Each row of the table belongs to one of 7 films with (001) faces that contain oxygen and gives mean nearest-neighbour distance and surface energy, calculated with MACE-MPA-0 in MACE.

```
crystal        crystal structure    film  mean nearest-neighbour distance (Å)  surface energy (J/m²)
ZnO(001)               rock salt  10.8 Å                                 2.16                    0.7
LaBiO4(001)                 C2/c   6.2 Å                                 2.18                    0.8
GeO2(001)                 rutile   5.8 Å                                 1.81                    0.9
VO2(001)                P4_2/mnm   5.7 Å                                 1.81                    1.1
Al2Si2O7(001)               C2/c  13.2 Å                                 1.65                    1.3
RuO2(001)                 rutile   4.6 Å                                 1.87                    1.7
BeO(001)                P4_2/mnm   5.4 Å                                 1.56                    2.0
```

The mean nearest-neighbour distance and the surface energy tend to move in opposite directions: a crystal whose mean nearest-neighbour distance is larger usually has a lower surface energy. Compare RuO2(001) with GeO2(001): RuO2(001) has the larger mean nearest-neighbour distance, 1.87 Å against 1.81 Å, and still its surface energy (1.7 J/m²) is higher than that of GeO2(001) (0.9 J/m²).